### Outward shift of the neighbours and gap between filled and empty levels of selenium vacancies

We look at the outward shift of the neighbours and gap between filled and empty levels of 9 selenium vacancies. The numbers are calculated, not measured. The method is PBE+D3(BJ), and the program is VASP 6.6.1.

| crystal | crystal structure | defect | mean outward shift of neighbours (Å) | gap between filled and empty levels (eV) |
|---|---|---|---|---|
| Sb2TeSe | P3m1 | Se vacancy (site 3 of 3), cell of 35 atoms | -0.16 | 0.00 |
| W4TeSe7 | P3m1 | Se vacancy (site 7 of 7), cell of 35 atoms | -0.12 | 0.55 |
| BiSbSe3 | R3m | Se vacancy (next to 3 Sb), cell of 34 atoms | -0.11 | 0.37 |
| W3MoSe8 | Pmm2 | Se vacancy (site 1 of 4), cell of 23 atoms | -0.08 | 0.55 |
| WSe2 | P6_3/mmc | Se vacancy, −4.5% biaxial strain in the (0001) plane, cell of 23 atoms | -0.07 | 0.61 |
| Mo2SeS3 | P3m1 | Se vacancy, cell of 23 atoms | -0.04 | 0.23 |
| Mo2TeSe3 | Pmm2 | Se vacancy (site 3 of 3), cell of 23 atoms | -0.04 | 0.08 |
| MoSeS | P6_3mc | Se vacancy, +1.5% biaxial strain in the (0001) plane, cell of 23 atoms | -0.04 | 0.02 |
| Sn2Se3S | P3m1 | Se vacancy (site 1 of 3), cell of 23 atoms | 0.02 | 0.14 |

For these crystals, the gap between filled and empty levels and the outward shift of the neighbours appear unrelated.